Crystals of four elements: maximum atomic spin moments

For 14 crystals of four elements, the table gives the maximum atomic spin moments as obtained from r2SCAN calculations carried out with VASP. The atomic positions and cell shapes had already been relaxed with PBEsol before the present calculations. The mean atomic mass in the table is not a result of the calculations but follows directly from the chemical formula.

| crystal | mean atomic mass (u) | max. spin moment of an atom (μB) |
|---|---|---|
| CrFeRh4Ge2 (R-3m) | 83.09 | 3.408 |
| CrW2CN2 (Imm2) | 76.62 | 2.698 |
| ScRuBi2O6 (P4/mmm) | 66.00 | 1.078 |
| CoRuSiGe (P2_1) | 65.18 | 1.043 |
| Ba2VSbO6 (Fm-3m) | 54.34 | 1.866 |
| Hf2NbVO8 (Pmm2) | 52.40 | 1.771 |
| LaZnFeO4 (R3m) | 46.30 | 4.038 |
| AlFe2BiO6 (C2/m) | 44.36 | 2.541 |
| ScTiSb2O6 (Pmm2) | 43.23 | 0.494 |
| AlCuSn2O6 (Pmm2) | 42.39 | 0.126 |
| MnCoNi2B2 (Fmm2) | 42.15 | 2.937 |
| LaSc2FeO6 (R3) | 38.07 | 4.096 |
| CrInAsO6 (P312) | 37.53 | 2.386 |
| ScFe2RuO6 (R3) | 35.37 | 3.865 |

No clear trend links the mean atomic mass to the maximum atomic spin moment among the entries listed. Although the mean atomic mass is almost equal for AlCuSn2O6 (42.39 u) and MnCoNi2B2 (42.15 u), the maximum atomic spin moment differs markedly, 0.126 μB against 2.937 μB. Of the crystals listed, LaSc2FeO6 has the largest maximum atomic spin moment, 4.096 μB, and AlCuSn2O6 the smallest, 0.126 μB. The 5 crystals that contain iron have a mean maximum atomic spin moment of 3.590 μB, compared with 1.600 μB for the rest.